This table records the defect formation energy and maximum shift of a host atom obtained for 13 point defects in crystals that contain germanium. All values were calculated with PBEsol in GPAW.

| crystal | crystal structure | defect | defect formation energy (eV) | max. shift of a host atom (Å) |
|---|---|---|---|---|
| SiGe | P6_3mc | Li interstitial, cell of 33 atoms | 0.1 | 0.079 |
| Si4Ge7Sn | P3m1 | Si-on-Ge antisite (site 4 of 7), cell of 48 atoms | 0.0 | 0.046 |
| Si3GeSn2 | P3m1 | Si-on-Sn antisite (next to 3 Ge and 1 Si), cell of 24 atoms | -0.1 | 0.206 |
| Si4GeC | P3m1 | Si vacancy (site 4 of 4), cell of 23 atoms | 1.0 | 0.384 |
| Si2Ge2SnC | P3m1 | Si vacancy (next to 4 Ge), cell of 23 atoms | 2.0 | 0.427 |
| Ge | P6_3/mmc | Ge vacancy, +1.2% biaxial strain in the (0001) plane, cell of 35 atoms | 2.3 | 0.471 |
| GeC | P-6m2 | Ge interstitial, cell of 37 atoms | 6.8 | 2.111 |
| ScTaGe2Te2 | P4mm | Te-on-Ge antisite, cell of 24 atoms | 0.8 | 0.172 |
| Si4GeSn3 | R3m | Si vacancy (site 3 of 4), cell of 31 atoms | 1.4 | 0.446 |
| SiGe3 | C2/m | Si-on-Ge antisite (site 2 of 2), +0.8% biaxial strain in the (100) plane, cell of 32 atoms | 0.1 | 0.042 |
| Si2Ge | I-4m2 | Si vacancy (next to 4 Si), cell of 29 atoms | 3.5 | 0.410 |
| Si3Ge2Sn | P3m1 | Sn interstitial, +1% biaxial strain in the (0001) plane, cell of 25 atoms | 2.9 | 2.772 |
| GeTe | R3m | Te-on-Ge antisite, +1.6% biaxial strain in the (0001) plane, cell of 32 atoms | 0.8 | 0.187 |

- A higher defect formation energy generally went together with a larger maximum shift of a host atom.
- The Li interstitial in SiGe was an exception when compared with the Si-on-Sn antisite in Si3GeSn2. Its defect formation energy was higher, 0.1 eV against -0.1 eV, and yet its maximum shift of a host atom was smaller, 0.079 Å against 0.206 Å.
- The 3 crystals that contain carbon had a mean defect formation energy of 3.3 eV, the others one of 1.2 eV.